In this section I turn to 10 crystals of space group C2/c. Their maximum atomic spin moment, volume per atom, formation energy and density, as listed below, come from calculations with PBEsol that I carried out in VASP 6.6.1.

| crystal | max. spin moment of an atom (μB) | volume per atom (Å³) | formation energy (eV/atom) | density (g/cm³) |
|---|---|---|---|---|
| CrSeO4 | 3.5 | 15.4 | -0.912 | 3.494 |
| NaFeSn2O6 | 4.0 | 13.9 | -1.518 | 4.923 |
| GdNbS4 | 6.8 | 21.1 | -1.368 | 4.967 |
| Sr2MnO3 | 4.1 | 15.2 | -2.314 | 5.059 |
| GdNbSe4 | 6.8 | 24.1 | -1.114 | 6.490 |
| Co4B3 | 0.2 | 8.0 | -0.342 | 7.925 |
| FeCo3 | 2.5 | 10.6 | 0.029 | 9.120 |
| Fe2Pd | 2.7 | 12.7 | 0.079 | 9.543 |
| Ni2Pd | 0.7 | 11.9 | 0.043 | 10.412 |
| CoPd3 | 2.1 | 13.7 | 0.049 | 11.457 |

- I find that maximum atomic spin moment and volume per atom tend to rise together: where the maximum atomic spin moment is larger, the volume per atom is usually larger as well.
- A counterexample: NaFeSn2O6 (maximum atomic spin moment 4.0 μB, volume per atom 13.9 Å³) and CrSeO4 (maximum atomic spin moment 3.5 μB, volume per atom 15.4 Å³). The maximum atomic spin moment of NaFeSn2O6 is larger, yet its volume per atom is smaller.
- I have separated the 3 crystals that contain cobalt from the rest. Their mean volume per atom is 10.8 Å³, against 16.3 Å³ for the others.
- The largest volume per atom in the table belongs to GdNbSe4 and the smallest to Co4B3.